## Calculated longitudinal speed of sound and band gap of crystals that contain strontium

I used Quantum ESPRESSO with LDA to calculate the longitudinal speed of sound and band gap for 6 crystals that contain strontium. The table gives the values I obtained.

\begin{tabular}{lrr}
\hline
crystal & longitudinal speed of sound (km/s) & band gap (eV) \\
\hline
SrSn3Te4 (Pm-3m) & 3.62 & 0.00 \\
SrLa3 (Cu3Au type) & 2.80 & 0.00 \\
Sr3SnTe4 (Pm-3m) & 3.61 & 0.60 \\
SrTe (rock salt) & 3.72 & 1.40 \\
Sr4TeS3 (Pm-3m) & 4.73 & 1.85 \\
SrCaS2 (P4/mmm) & 5.89 & 2.05 \\
\hline
\end{tabular}

In general I found that a larger band gap goes together with a higher longitudinal speed of sound, but not in every case. An example that breaks the pattern is Sr3SnTe4 compared with SrSn3Te4. Its band gap (0.60 eV) is larger than that of SrSn3Te4 (0.00 eV), and still its longitudinal speed of sound (3.61 km/s) is lower than the 3.62 km/s of SrSn3Te4.